# Calculated elastic constant C44, transverse speed of sound and density of states near the Fermi level for crystals that contain carbon

Let's look at 17 crystals that contain carbon. We use VASP with PBEsol to calculate their elastic constant C44, transverse speed of sound and density of states near the Fermi level, and the table sums them up.

```
crystal       structure  C44 (GPa)  transverse speed of sound (km/s)  DOS within 0.2 eV of the Fermi level (states/eV per atom)
CrMoCN            P-6m2      272.9                              5.66                                                      0.375
Nb3VC4            Pm-3m      180.8                              5.46                                                      0.446
Ti2MoCN2         I4/mmm      143.9                              5.29                                                      0.431
Ti3AlC            Pm-3m       92.3                              5.04                                                      0.578
ZrNb3C2N2          P3m1      112.8                              4.40                                                      0.393
NbW2CN2            P3m1      194.9                              4.08                                                      0.320
TaW2CN2           P-6m2      228.9                              4.01                                                      0.304
Hf3C2N           I4/mmm      188.1                              3.93                                                      0.190
ZrHfC2            P-6m2      192.0                              3.92                                                      0.138
V2GaC              R-3m       71.9                              3.86                                                      0.603
CdSiCS             P3m1       40.9                              3.56                                                      0.427
LaNi2B2C         I4/mmm       55.8                              3.17                                                      0.367
Ta2C          CdI2 type      136.7                              3.12                                                      0.232
Al2TeC            P-4m2       47.0                              3.08                                                      0.198
Hf2GaC         P6_3/mmc      103.1                              3.07                                                      0.292
ZrHfAsC            P3m1       45.6                              2.24                                                      0.661
Cd2C       antifluorite       24.4                              2.19                                                      0.126
```

The transverse speed of sound runs from 2.19 km/s for Cd2C up to 5.66 km/s for CrMoCN. Transverse speed of sound and elastic constant C44 tend to move together here: a higher transverse speed of sound usually comes with a higher elastic constant C44.

Not every pair follows it. Ti3AlC has a transverse speed of sound of 5.04 km/s and ZrHfC2 one of 3.92 km/s, but the elastic constant C44 of Ti3AlC is 92.3 GPa, which is lower than the 192.0 GPa of ZrHfC2. Now look at Nb3VC4 and TaW2CN2, which give another exception. The transverse speed of sound of Nb3VC4 is higher (5.46 km/s versus 4.01 km/s), but its elastic constant C44 comes out lower than that of TaW2CN2 (180.8 GPa versus 228.9 GPa). Group the 6 crystals that contain nitrogen together, and their mean transverse speed of sound comes to 4.56 km/s. The rest come to 3.52 km/s.